### Computed density, mean nearest-neighbour distance and band gap of crystals of three elements

Calculated density, mean nearest-neighbour distance and band gap for 19 crystals of three elements are given in the table. The calculations used BLYP+D3 as implemented in SIESTA 5.4.2.

| crystal | structure | density (g/cm³) | mean nearest-neighbour distance (Å) | band gap (eV) |
|---|---|---|---|---|
| AlIn3As4 | Cm | 4.9 | 2.5959 | 0.000 |
| AlIn3Sb4 | Cm | 5.0 | 2.8056 | 0.000 |
| Ga4Sb3As | Cm | 5.1 | 2.6228 | 0.000 |
| Zn2PBr | R3m | 4.2 | 2.3932 | 0.000 |
| GaAlSb2 | P3m1 | 4.6 | 2.7176 | 0.000 |
| Zn5TeC2 | P-62m | 5.9 | 2.1097 | 0.162 |
| GaInN2 | P3m1 | 6.2 | 2.0312 | 0.178 |
| AlIn3N4 | Cm | 6.0 | 2.0490 | 0.350 |
| CsSnI3 | cubic perovskite | 4.3 | 3.3914 | 0.523 |
| Al3Sb2As | P3m1 | 3.9 | 2.6132 | 0.537 |
| ZnCd2Te3 | Cm | 5.5 | 2.7601 | 0.593 |
| MgGeAs2 | Pna2_1 | 4.1 | 2.5012 | 0.618 |
| AlIn3P4 | Cm | 4.0 | 2.5026 | 0.857 |
| Cd6SeS5 | Cm | 4.8 | 2.5630 | 1.100 |
| CsPbI3 | cubic perovskite | 4.7 | 3.4296 | 1.411 |
| MgZn5S6 | P3m1 | 3.7 | 2.3635 | 2.401 |
| CdHgCl4 | C2/m | 5.0 | 2.6806 | 2.453 |
| Ca2I3Br | P3m1 | 3.8 | 3.0886 | 3.681 |
| Si2GeO6 | C2 | 3.3 | 1.6630 | 4.273 |

I see no clear relation between the density and the mean nearest-neighbour distance in this table.